For 9 crystals of space group Cm, net spin moments per atom were calculated with LDA, using SIESTA. The structures used here are PBE relaxations. Mean atomic masses come from the formulas, not from the calculations.

```
crystal,mean atomic mass (u),net moment per atom (μB)
MgCoGe2N4,35.57,0.269
Mn2CuBiTe4,111.60,1.247
TiVO4,27.13,0.167
Sc3MnBC3,29.58,0.202
Cu4SeSO10,32.83,0.024
Sc3FeBC3,29.69,0.116
Fe2CoNi2,57.60,1.607
MgMnGe2N4,35.07,0.613
CdCuSeSO8,34.58,0.081
```

Where the mean atomic mass is higher, the net spin moment per atom is usually larger too. Cu4SeSO10 does not fit this trend. Its mean atomic mass is higher than that of TiVO4 (32.83 u against 27.13 u), yet its net spin moment per atom is smaller (0.024 μB against 0.167 μB).

CdCuSeSO8 is also an exception. Its mean atomic mass is higher than that of Sc3MnBC3 (34.58 u against 29.58 u), yet its net spin moment per atom is smaller (0.081 μB against 0.202 μB). The largest net spin moment per atom belongs to Fe2CoNi2 (1.607 μB), the smallest to Cu4SeSO10 (0.024 μB). 3 crystals here contain oxygen. Their net spin moment per atom averages 0.091 μB, against 0.676 μB for the others.